### Data for point defects in crystals that contain magnesium: calculated substitution energy and density of states near the Fermi level

We calculated the substitution energy and density of states near the Fermi level of 7 point defects in crystals that contain magnesium with PBEsol. The calculations were run in VASP, and the results are collected in the table below.

<table>
<tr><th>crystal</th><th>crystal structure</th><th>defect</th><th>substitution energy (eV)</th><th>DOS within 0.4 eV of the Fermi level (states/eV per atom)</th></tr>
<tr><td>MgCo3O4</td><td>P2/m</td><td>Al-doped, cell of 32 atoms</td><td>-4.45</td><td>0.684</td></tr>
<tr><td>Mg5Pb</td><td>P-62m</td><td>Zn-doped, cell of 36 atoms</td><td>0.16</td><td>0.418</td></tr>
<tr><td>MgAl4</td><td>P-1</td><td>Pb-doped, cell of 35 atoms</td><td>0.84</td><td>0.405</td></tr>
<tr><td>Mg2VO4</td><td>spinel</td><td>Cl-doped, cell of 28 atoms</td><td>3.29</td><td>0.361</td></tr>
<tr><td>LaMg4Si3</td><td>P4/mmm</td><td>Bi-doped, cell of 32 atoms</td><td>0.42</td><td>0.334</td></tr>
<tr><td>MgSi</td><td>P-1</td><td>Pb-doped, cell of 36 atoms</td><td>1.00</td><td>0.302</td></tr>
<tr><td>MgScB4</td><td>Pmmm</td><td>Cu-doped, cell of 24 atoms</td><td>1.29</td><td>0.211</td></tr>
</table>

The substitution energy ranges from -4.45 eV for Al-doped MgCo3O4 to 3.29 eV for Cl-doped Mg2VO4. As a rule, crystals with a higher substitution energy have a lower density of states near the Fermi level, though the tendency is not strict. One exception is Cl-doped Mg2VO4. Its substitution energy is higher than that of Pb-doped MgSi (3.29 eV against 1.00 eV), yet its density of states near the Fermi level is higher (0.361 states/eV per atom against 0.302 states/eV per atom).

The defects are treated as neutral, and the pure elements serve as the source and sink of the exchanged atoms.